### The mean nearest-neighbour distances of crystals of space group Pmmm from calculation

Listed in the table are the mean nearest-neighbour distances of 9 crystals of space group Pmmm, computed with PBE using the CP2K code. The mean atomic mass was not obtained from the calculations but simply worked out from each formula.

| crystal | mean nearest-neighbour distance (Å) | mean atomic mass (u) |
|---|---|---|
| ZrNbB4 | 2.0276 | 37.9 |
| ZrTi2WO8 | 1.9966 | 41.6 |
| Y2HfTiC8 | 1.8725 | 41.7 |
| SiGePb2O8 | 1.9604 | 53.6 |
| ZrNbSi2 | 2.6720 | 60.1 |
| NiPtS2 | 2.2394 | 79.5 |
| BaSrGa4 | 2.8841 | 84.0 |
| HfTaSiGe | 2.6629 | 115.0 |
| PdPtTe2 | 2.6530 | 139.2 |

A larger mean nearest-neighbour distance and a higher mean atomic mass tend to go together in these crystals, even if not every crystal fits the pattern. Not every pair follows this pattern. Compare ZrNbB4 and Y2HfTiC8: ZrNbB4 has the larger mean nearest-neighbour distance, 2.0276 Å to 1.8725 Å, and still its mean atomic mass, 37.9 u, is lower than the 41.7 u of Y2HfTiC8. In mean nearest-neighbour distance, ZrNbSi2 and PdPtTe2 hardly differ (2.6720 Å and 2.6530 Å). In mean atomic mass, on the other hand, they are clearly different (60.1 u and 139.2 u).